The table below lists the band gaps of 8 crystals of space group Pn-3m, calculated with HSE06 in VASP. The crystal structures used here had been relaxed beforehand with r2SCAN. The column for the mean atomic mass requires no calculation, as it is given by the formula of each crystal.

```
crystal  mean atomic mass (u)  band gap (eV)
Na3LiO2                    18          4.001
K3LiO2                     26          2.957
Mg3P2                      27          1.753
Rb3LiO2                    49          2.309
Zn3P2                      52          0.000
Cd3Sb2                    116          0.000
Hg3P2                     133          0.000
Hg2O                      139          0.000
```

In the series Na3LiO2 4.001 eV, K3LiO2 2.957 eV, Rb3LiO2 2.309 eV, only one element changes, moving down a group of the periodic table, and the band gap falls at every step. On the whole, crystals with a higher mean atomic mass tend to have a smaller band gap, although the trend is not without exceptions. Looking closely, Rb3LiO2 and Mg3P2 do not fit the pattern. The mean atomic mass is 49 u for Rb3LiO2 and 27 u for Mg3P2, while the band gap is 2.309 eV for Rb3LiO2 and 1.753 eV for Mg3P2, so the band gap of Rb3LiO2 is larger. Among the crystals, 3 contain lithium. Their band gap averages 3.089 eV, and that of the others averages 0.351 eV.